The table below lists the maximum atomic spin moment and maximum gap near the Fermi level of 15 point defects in crystals that contain oxygen, calculated with r2SCAN+rVV10 in the unnamed code. The geometries used were taken from prior relaxations with PBE.

| crystal | crystal structure | defect | max. spin moment of an atom (μB) | max. gap near the Fermi level (eV) |
|---|---|---|---|---|
| HfGeO4 | I4_1/a | Al-doped, cell of 24 atoms | 0.118 | 4.63 |
| CsInWMoO8 | P3m1 | Cs interstitial, cell of 37 atoms | 0.131 | 3.87 |
| SiGeO4 | P2_1/c | Bi-doped, cell of 48 atoms | 0.144 | 1.49 |
| Na2CO3 | C2/m | B-doped, cell of 48 atoms | 0.218 | 4.13 |
| ZnSiO3 | C2/m | Si vacancy, cell of 29 atoms | 0.577 | 2.52 |
| ScTaO4 | C2/c | Sc vacancy, cell of 23 atoms | 0.587 | 3.23 |
| NaLiTaNbO6 | R3 | Nb vacancy, cell of 39 atoms | 0.639 | 1.90 |
| Ba2SrZr2SnO9 | Cmmm | N-doped, cell of 30 atoms | 0.646 | 2.48 |
| SiO2 | C222_1 | Si vacancy, cell of 35 atoms | 0.757 | 3.54 |
| CaCrO4 | I4_1/amd | O vacancy, cell of 35 atoms | 1.297 | 1.23 |
| Ni3SO6 | R3 | N-doped, cell of 40 atoms | 1.647 | 0.56 |
| Ba2TiSnO6 | Pmm2 | Fe-doped, cell of 40 atoms | 2.980 | 0.92 |
| ScBiO3 | R3c | Mn-doped, cell of 30 atoms | 3.280 | 1.47 |
| Li2MgMn3O8 | R-3m | Mn-on-Li antisite, cell of 28 atoms | 3.793 | 0.96 |
| Ti2MnNiO6 | R3 | Mn vacancy, cell of 39 atoms | 3.826 | 0.64 |

As a rule, where the maximum gap near the Fermi level was larger, the maximum atomic spin moment was smaller. The Si vacancy in SiO2 and Bi-doped SiGeO4 went against this trend. The Si vacancy in SiO2 had the larger maximum gap near the Fermi level of the two (3.54 eV against 1.49 eV), yet its maximum atomic spin moment was larger: 0.757 μB against 0.144 μB. Comparing the Mn-on-Li antisite in Li2MgMn3O8 with N-doped Ni3SO6 gave one more exception. For the Mn-on-Li antisite in Li2MgMn3O8, the maximum gap near the Fermi level was larger (0.96 eV as opposed to 0.56 eV), whereas the maximum atomic spin moment was larger (3.793 μB as opposed to 1.647 μB). Bi-doped SiGeO4 (1.49 eV) and Mn-doped ScBiO3 (1.47 eV) were nearly equal in maximum gap near the Fermi level. The maximum atomic spin moment, however, was 0.144 μB for Bi-doped SiGeO4 and 3.280 μB for Mn-doped ScBiO3.